Calculations with r2SCAN in GPAW 26.7.0 gave the band gaps shown here. The set covers 10 crystals of space group Pbam. Mean atomic mass comes from the formula, not from the calculations.

```
crystal	band gap (eV)	mean atomic mass (u)
Ti3Rh5	0.00	82
Nb2Pd3Te8	0.27	117
Cd2PbO4	0.31	71
Ca5Ga2As6	0.39	61
Nb2Pd3Se8	0.71	87
Nb2Pd3S8	0.81	59
V2O5	1.56	26
Sr2PbO4	1.86	64
Zn2SnO4	1.97	45
Zn2SiO4	3.09	32
```

A larger band gap usually goes with a lower mean atomic mass in this table. Compare Nb2Pd3Se8 and Cd2PbO4. Nb2Pd3Se8 has the larger band gap, 0.71 eV against 0.31 eV. Its mean atomic mass, 87 u, is still higher than the 71 u of Cd2PbO4.

The same break in the trend appears for Sr2PbO4 and Nb2Pd3S8. The band gap of Sr2PbO4 (1.86 eV) is larger than that of Nb2Pd3S8 (0.81 eV). Even so, the mean atomic mass of Sr2PbO4 (64 u) is higher than that of Nb2Pd3S8 (59 u). Only one element is swapped, moving down its group. The band gap goes down step by step: Nb2Pd3S8 0.81 eV, Nb2Pd3Se8 0.71 eV, Nb2Pd3Te8 0.27 eV. Of all entries, Zn2SiO4 shows the largest band gap, 3.09 eV. At the other end is Ti3Rh5, with 0.00 eV.